The following table gives calculated values of band gaps for 7 crystals that contain titanium. The calculations were carried out in GPAW at the revPBE level. The geometries entering the calculations had been obtained earlier by relaxation with PBE. The mean atomic mass listed for each crystal follows from its formula alone and does not come from the calculations.

| crystal | band gap (eV) | mean atomic mass (u) |
|---|---|---|
| ZrTiO4 (I4_1/amd) | 3.417 | 34 |
| Ca2TiSiO6 (Fm-3m) | 2.477 | 25 |
| HfTiO4 (Pmn2_1) | 2.169 | 48 |
| TiPtSi (half-Heusler) | 0.877 | 90 |
| Hf2TiSe6 (Immm) | 0.000 | 98 |
| TiAlBi2O6 (P4/mmm) | 0.000 | 59 |
| Ti2NbN3 (I4/mmm) | 0.000 | 38 |

- On the whole, the band gap is smaller where the mean atomic mass is higher, even if not every pair of crystals follows this pattern.
- Not all crystals follow the trend, as TiPtSi and Ti2NbN3 show. The mean atomic mass is higher for TiPtSi (90 u versus 38 u), but the band gap of TiPtSi, 0.877 eV, is larger than that of Ti2NbN3, 0.000 eV.
- If only the 4 crystals that contain oxygen are considered, the average band gap is 2.016 eV, whereas the other crystals give an average of 0.292 eV.

Measured band gaps are usually larger than those calculated with revPBE.